**Volume per atom and effective electron mass computed for crystals of four elements**

Values of volume per atom and effective electron mass for 7 crystals of four elements follow. They were calculated with PBE in VASP 6.6.1.

| crystal | structure | volume per atom (Å³) | electron mass (mₑ) |
|---|---|---|---|
| K2ZrWCl6 | P-3m1 | 26.2 | 0.090 |
| AlGa7As7P | Cm | 23.3 | 0.037 |
| SrAgHSe | P4/nmm | 20.2 | 0.194 |
| HfSi3Pb2N8 | Pm | 13.8 | 0.370 |
| ScAl3In2N6 | P3m1 | 13.0 | 0.241 |
| MgCu2Si2O6 | R-3 | 12.3 | 0.572 |
| Sr2Li2Mg2O5 | P-3m1 | 12.1 | 0.807 |

The largest volume per atom belongs to K2ZrWCl6, at 26.2 Å³. The smallest volume per atom belongs to Sr2Li2Mg2O5, at 12.1 Å³. On the whole, the effective electron mass is smaller where the volume per atom is larger. The trend does not hold for K2ZrWCl6 and AlGa7As7P. K2ZrWCl6 has the larger volume per atom, 26.2 Å³ against 23.3 Å³, but its effective electron mass is larger, 0.090 mₑ against 0.037 mₑ.